Below are band gap, static permittivity and refractive index for 9 crystals of space group C2/m that contain oxygen. All values come from PBEsol calculations run in VASP 6.6.1.

```
crystal     band gap (eV)  static relative permittivity  long-wavelength refractive index
La2Si2O7            4.583                          10.9                               1.8
LiGaSiO4            3.537                          11.3                               1.9
Li5SbO5             3.077                          11.4                               1.8
Y2AlCu3O6           2.322                          11.5                               2.3
ScGa2Cu3O6          1.456                          12.4                               2.5
ScGaCu2O4           1.345                          12.7                               2.5
Ta2CdO6             3.665                          14.8                               2.1
HfTiSn2O8           1.987                          28.1                               2.3
Zr2HfTiO8           2.479                          98.8                               2.4
```

La2Si2O7 and ScGaCu2O4 mark the two ends of the range in band gap, with 4.583 eV and 1.345 eV. Band gap and refractive index mostly change in opposite directions, with larger band gaps going along with lower refractive indices. Compare Ta2CdO6 and Li5SbO5. With 3.665 eV, the band gap of Ta2CdO6 is larger than the 3.077 eV of Li5SbO5, yet its refractive index, 2.1, is higher than 1.8.